Table of lattice parameter a and density for crystals of space group I-4

We calculated the lattice parameter a and density of 8 crystals of space group I-4 with PBE0, using VASP 6.6.1. The table collects the results.

| crystal | a (Å) | density (g/cm³) |
|---|---|---|
| AlAu2BSe4 | 5.73 | 7.24 |
| GaInCu2Se4 | 5.73 | 5.56 |
| Ga2CuAgSe4 | 5.81 | 5.54 |
| AlAg2BSe4 | 5.87 | 5.41 |
| CdCuAgSiSe4 | 5.82 | 5.39 |
| Al2CuAgTe4 | 6.21 | 5.25 |
| InCdAgSiSe4 | 6.18 | 4.88 |
| Na2AlBSe4 | 6.45 | 3.62 |

Crystals with a higher density mostly have a smaller lattice parameter a. CdCuAgSiSe4 and AlAg2BSe4 are one counterexample. The density of AlAg2BSe4 (5.41 g/cm³) is higher than that of CdCuAgSiSe4 (5.39 g/cm³), but the lattice parameter a of AlAg2BSe4 (5.87 Å) is larger than that of CdCuAgSiSe4 (5.82 Å).